Computed density of states near the Fermi level and distance to the site's neighbours of point defects in crystals that contain carbon

This record gives calculated density of states near the Fermi level and distance to the site's neighbours for 10 point defects in crystals that contain carbon. The calculations were run in Quantum ESPRESSO with LDA.

```
crystal    crystal structure                      defect  DOS within 0.4 eV of the Fermi level (states/eV per atom)  mean distance to neighbours (Å)
Ge3C                     R3m  Al-doped, cell of 28 atoms                                                        0.1                             2.14
Al3InC3                P-6m2  Tl-doped, cell of 28 atoms                                                        0.3                             2.12
TiTaNbC3                I4mm   W-doped, cell of 30 atoms                                                        0.3                             2.17
Ti2TaSiC2              P-6m2                       25% W                                                        0.4                             2.17
TaNbC2                 P-6m2  Cl-doped, cell of 32 atoms                                                        0.4                             2.50
TaNbCN                  P3m1                      25% Zr                                                        0.4                             2.24
NbC                rock salt                       25% N                                                        0.4                             2.21
TaNb3CN3                P4mm   W-doped, cell of 32 atoms                                                        0.4                             2.18
Ti2Nb2CN3             I4/mmm   P-doped, cell of 32 atoms                                                        0.4                             2.34
Ta2CN                   Pmma   H-doped, cell of 32 atoms                                                        0.5                             2.30
```

Cl-doped TaNbC2 came out with the largest distance to the site's neighbours, 2.50 Å. At the other end, Tl-doped Al3InC3 gave 2.12 Å. A higher density of states near the Fermi level mostly went together with a larger distance to the site's neighbours. Against the tendency, H-doped Ta2CN shows a higher density of states near the Fermi level than Cl-doped TaNbC2 (0.5 states/eV per atom vs. 0.4 states/eV per atom), while its distance to the site's neighbours is smaller (2.30 Å vs. 2.50 Å).